## Formation energy, effective hole mass and band gap of crystals that contain selenium

The formation energy, effective hole mass and band gap tabulated here were calculated for 9 crystals that contain selenium. The calculations used PBE+D3(BJ) and were run in GPAW.

```
crystal      structure  formation energy (eV/atom)  hole mass (mₑ)  band gap (eV)
ZrPtSe2S2         P2/m                      −0.883           0.467          0.348
ZrSn2Se5S         P3m1                      −0.751           0.545          0.411
In4TeSeS2           Cm                      −0.476           0.189          0.501
W3MoTe2Se6        P3m1                      −0.452           0.966          0.594
ZrHf2SeS5           Cm                      −1.637           0.636          0.672
MoSeS             C2/m                      −0.852           0.833          0.741
WMo2Se6             Cm                      −0.643           0.859          0.777
WSe2          P6_3/mmc                      −0.562           0.821          0.853
Al2AsPSe4S4        P-4                      −0.433           0.898          1.282
```

As a rule, though not without exceptions, the crystals with a larger band gap are also those with a larger effective hole mass. WSe2 and W3MoTe2Se6 illustrate an exception: the band gap of WSe2 (0.853 eV) is larger than that of W3MoTe2Se6 (0.594 eV), but the effective hole mass of WSe2 (0.821 mₑ) is smaller than that of W3MoTe2Se6 (0.966 mₑ). At 1.282 eV, the band gap of Al2AsPSe4S4 exceeds that of every other entry, and at 0.348 eV, the band gap of ZrPtSe2S2 is below all the rest. Among the crystals that contain zirconium, 3 in all, the mean band gap comes to 0.477 eV, whereas the other entries give a mean of 0.791 eV.